In this exercise we look at 9 films that contain silicon. Their electron affinity, band gap and ionisation energy were calculated with MS2, using GPAW 26.7.0, and are listed in the table. Before these calculations, the structures had been relaxed with another method, PBEsol.

```json
[
  {"crystal": "Si4GeC(11-20)", "crystal structure": "P3m1", "film": "3.6 Å", "electron affinity (eV)": 4.39, "band gap (eV)": 0.72, "ionisation energy (eV)": 5.106},
  {"crystal": "Si2GeC(11-20)", "crystal structure": "P3m1", "film": "6.8 Å", "electron affinity (eV)": 4.31, "band gap (eV)": 0.28, "ionisation energy (eV)": 4.586},
  {"crystal": "CsRbSiI5Br(010)", "crystal structure": "Imm2", "film": "4.0 Å", "electron affinity (eV)": 4.22, "band gap (eV)": 1.49, "ionisation energy (eV)": 5.707},
  {"crystal": "SiO2(100)", "crystal structure": "rutile", "film": "10.5 Å", "electron affinity (eV)": 3.59, "band gap (eV)": 5.26, "ionisation energy (eV)": 8.848},
  {"crystal": "SiGe(11-20)", "crystal structure": "R-3m", "film": "7.9 Å, H-capped", "electron affinity (eV)": 3.31, "band gap (eV)": 1.58, "ionisation energy (eV)": 4.887},
  {"crystal": "SiGe3(11-20)", "crystal structure": "P3m1", "film": "5.9 Å, H-capped", "electron affinity (eV)": 2.92, "band gap (eV)": 2.36, "ionisation energy (eV)": 5.281},
  {"crystal": "Si3Ge(11-20)", "crystal structure": "R3m", "film": "3.9 Å, H-capped", "electron affinity (eV)": 2.75, "band gap (eV)": 2.63, "ionisation energy (eV)": 5.375},
  {"crystal": "SiC(10-10)", "crystal structure": "wurtzite", "film": "13.3 Å, H-capped", "electron affinity (eV)": 2.25, "band gap (eV)": 2.96, "ionisation energy (eV)": 5.202},
  {"crystal": "Cs2SiF6(110)", "crystal structure": "Fm-3m", "film": "9.4 Å", "electron affinity (eV)": 1.04, "band gap (eV)": 7.01, "ionisation energy (eV)": 8.053}
]
```

For the band gap, the extremes are Cs2SiF6(110) at 7.01 eV and Si2GeC(11-20) at 0.28 eV. A larger band gap mostly goes with a smaller electron affinity in this table.

Compare SiO2(100) with SiGe3(11-20). The band gap of SiO2(100) is larger (5.26 eV against 2.36 eV), while its electron affinity is larger (3.59 eV against 2.92 eV). The 5 crystals that contain germanium have a mean band gap of 1.51 eV. For the others, the mean is 4.18 eV.